### Crystals that contain carbon: density of states near the Fermi level and Fermi velocity

The table below lists the density of states near the Fermi level and Fermi velocity of 10 crystals that contain carbon, all calculated with r2SCAN in GPAW. The geometries used here come from an earlier relaxation with PBEsol.

| crystal | structure | DOS within 0.2 eV of the Fermi level (states/eV per atom) | mean Fermi velocity (×10⁵ m/s) |
|---|---|---|---|
| Sc2C | P-3m1 | 0.75 | 2.24 |
| TiMoC2 | Pmm2 | 0.75 | 2.76 |
| TaSiC2 | R3m | 0.37 | 3.74 |
| HfCrSiC | R3m | 0.54 | 2.50 |
| Nb2C | CdI2 type | 0.33 | 3.35 |
| TaVC2 | P4/mmm | 0.48 | 5.49 |
| NbC | rock salt | 0.34 | 8.57 |
| TaNbC2 | P-3m1 | 0.39 | 4.82 |
| TaC | rock salt | 0.30 | 10.08 |
| TaNbCN | R3m | 0.27 | 8.37 |

Density of states near the Fermi level and Fermi velocity broadly run against each other here: a higher density of states near the Fermi level usually comes with a lower Fermi velocity. Compare TaVC2 and Nb2C. Although TaVC2 has the higher density of states near the Fermi level (0.48 states/eV per atom, with 0.33 states/eV per atom for Nb2C), its Fermi velocity is higher, at 5.49 ×10⁵ m/s against 3.35 ×10⁵ m/s. Fermi velocity runs from 2.24 ×10⁵ m/s for Sc2C up to 10.08 ×10⁵ m/s for TaC.